# Calculated band gaps of crystals that contain barium

For 9 crystals that contain barium, the band gaps were calculated with PBE, using VASP 6.6.1. The table collects the results. All calculations start from structures that had been relaxed with PBEsol. The mean atomic mass in the table follows from the formula alone and needs no calculation.

```
crystal,band gap (eV),mean atomic mass (u)
Ba2AlSbO6 (P4/mmm),0.408,51.94
BaMnSb2 (I4/mmm),0.000,108.95
BaSrZrTiO6 (F-43m),2.423,46.00
Ba3Mn2RhO9 (R3m),0.000,51.25
Ba2LaTaO6 (C2/m),3.658,69.05
BaClF (P4/nmm),5.397,63.93
BaZrO3 (cubic perovskite),3.250,55.31
BaSrTa2O6 (Amm2),0.000,68.28
Ba2ScNbO6 (Fm-3m),2.720,50.85
```

For Ba3Mn2RhO9 and Ba2ScNbO6, the mean atomic masses almost match at 51.25 u and 50.85 u, yet the band gaps are clearly apart, 0.000 eV against 2.720 eV. Sorting by mean atomic mass leaves the band gap without a recognisable pattern.